### Crystals of space group P-4m2 that contain selenium: band gap, density and mean nearest-neighbour distance

The band gap, density and mean nearest-neighbour distance below were calculated for 12 crystals of space group P-4m2 that contain selenium with PBEsol, using VASP 6.6.1.

| crystal | band gap (eV) | density (g/cm³) | mean nearest-neighbour distance (Å) |
|---|---|---|---|
| HgPbSe2 | 0.6 | 7.00 | 2.77 |
| HfSn3Se8 | 0.0 | 6.30 | 2.63 |
| HfTiSe4 | 0.0 | 6.89 | 2.60 |
| Al3AgAs2Se2 | 1.0 | 4.38 | 2.46 |
| In3AgSb2Se2 | 0.0 | 5.74 | 2.70 |
| In3CuSb2Se2 | 0.0 | 5.77 | 2.63 |
| NbBiSe4 | 0.0 | 6.93 | 2.72 |
| ZrTi3Se8 | 0.0 | 5.35 | 2.52 |
| BeCdSe2 | 1.5 | 5.26 | 2.36 |
| Pb2TeSe | 0.2 | 6.05 | 2.98 |
| HfSiSe4 | 0.0 | 6.55 | 2.53 |
| MgBeSe2 | 2.7 | 3.74 | 2.34 |

On the whole, the mean nearest-neighbour distance is larger where the density is higher. HfSiSe4 goes against this: its density is higher than that of In3AgSb2Se2 (6.55 g/cm³ against 5.74 g/cm³), yet its mean nearest-neighbour distance is smaller (2.53 Å against 2.70 Å).

A further exception: with 6.89 g/cm³ against 6.05 g/cm³, HfTiSe4 has a higher density than Pb2TeSe, yet a smaller mean nearest-neighbour distance (2.60 Å against 2.98 Å). At 7.00 g/cm³, the density of HgPbSe2 is the highest in the table. At 3.74 g/cm³, that of MgBeSe2 is the lowest.